**Computed work function and density of states near the Fermi level for a set of films with (101) faces**

The table below lists the work function and density of states near the Fermi level of 10 films with (101) faces. All values were calculated with PBEsol in SIESTA 5.4.2. The crystal structures used here were relaxed beforehand with PBE.

```
crystal	crystal structure	film	work function (eV)	DOS within 0.2 eV of the Fermi level (states/eV per atom)
Ca3Cu2Cl2O4(101)	I4/mmm	3.8 Å	5.154	0.3
Al2Cu(101)	I4/mcm	7.6 Å	4.337	0.4
MnGa(101)	P4/mmm	10.9 Å	4.485	0.6
WSi2(101)	I4/mmm	6.0 Å	4.974	0.7
KFe2As2(101)	I4/mmm	3.6 Å	4.034	0.7
BaRu2As2(101)	I4/mmm	11.9 Å	3.938	0.7
Ta2Si(101)	I4/mcm	7.9 Å	3.910	0.8
FeNi(101)	P4/mmm	8.2 Å	4.824	0.9
LaMn2Ge2(101)	I4/mmm	3.8 Å	4.413	0.9
NiMo(101)	P4/nmm	10.9 Å	4.607	1.2
```

In this table, the density of states near the Fermi level and the work function show no clear relation to each other. The two ends of the density of states near the Fermi level column are NiMo(101), whose value of 1.2 states/eV per atom is the highest, and Ca3Cu2Cl2O4(101), whose value of 0.3 states/eV per atom is the lowest.